### The effective electron mass, transverse speed of sound and bulk modulus of crystals of four elements

In the following table you will find 12 crystals of four elements together with their effective electron mass, transverse speed of sound and bulk modulus. All of these numbers were calculated with BEEF-vdW in VASP.

| crystal | electron mass (mₑ) | transverse speed of sound (km/s) | bulk modulus (GPa) |
|---|---|---|---|
| BaBiAsO6 (P312) | 0.500 | 2.48 | 80.2 |
| Ca2NbAlO6 (Fm-3m) | 0.936 | 4.92 | 170.2 |
| Ti4Pd3PtGe4 (P-43m) | 1.062 | 2.43 | 128.2 |
| MgSnPbS3 (P3m1) | 0.322 | 2.39 | 56.8 |
| BaYSe2F (P4/mmm) | 0.367 | 2.51 | 52.6 |
| TiZn2GeO6 (R3) | 1.521 | 3.87 | 170.8 |
| Sr2Sb2S3O2 (C2/m) | 0.404 | 2.10 | 43.0 |
| AgHgSCl (Pmma) | 0.374 | 0.94 | 20.2 |
| MgSn3C4N8 (R-3m) | 0.624 | 2.56 | 62.8 |
| Ti4PdPt3Ge4 (P-43m) | 0.563 | 2.37 | 137.0 |
| Mg2AlAgSe4 (I-42m) | 0.175 | 2.07 | 46.3 |
| CaBiAsO6 (P312) | 0.436 | 2.86 | 90.6 |

The highest bulk modulus in the table belongs to TiZn2GeO6, at 170.8 GPa, and the lowest to AgHgSCl, at 20.2 GPa. On the whole, the bulk modulus is higher where the effective electron mass is larger, though not in every case. The tendency does not hold for Sr2Sb2S3O2 and MgSnPbS3. The effective electron mass of Sr2Sb2S3O2 is 0.404 mₑ and that of MgSnPbS3 is 0.322 mₑ, but the bulk modulus of Sr2Sb2S3O2, 43.0 GPa, is lower than the 56.8 GPa of MgSnPbS3. Averaged over the 3 crystals that contain germanium, the bulk modulus is 145.3 GPa, compared with 69.2 GPa for the remaining crystals.